### Crystals that contain sulfur and their minimum direct gaps

The calculations cover 10 crystals that contain sulfur. They were run with MS2 in VASP 6.6.1. The table collects the resulting minimum direct gaps. The geometries come from an earlier relaxation with r2SCAN. Note the difference in origin: the mean atomic mass is set by the formula, while the other values are calculated.

| crystal | structure | minimum direct gap (eV) | mean atomic mass (u) |
|---|---|---|---|
| LiHS | Pmc2_1 | 4.16 | 13.3 |
| ZnAlGaS4 | I-4 | 3.49 | 41.5 |
| GaCuS2 | R-3m | 1.47 | 49.3 |
| Ag4SiGeS6 | P1 | 1.19 | 60.4 |
| AgGaS2 | P3m1 | 1.45 | 60.4 |
| Ag3PS3 | R3c | 1.97 | 64.4 |
| LaCuS2 | R-3m | 2.62 | 66.6 |
| La2SO2 | P-3m1 | 3.51 | 68.4 |
| Ag6SbPS6 | R3 | 1.76 | 70.9 |
| Mg2PbSe2S | Cmc2_1 | 2.61 | 74.3 |

LiHS has the largest minimum direct gap here, 4.16 eV. Ag4SiGeS6 has the smallest, 1.19 eV. The minimum direct gap does not follow the mean atomic mass in any clear way. Neither rises nor falls with the other. Among the crystals that contain silver, 4 in all, the mean minimum direct gap is 1.59 eV. Among the remaining ones it is 2.98 eV.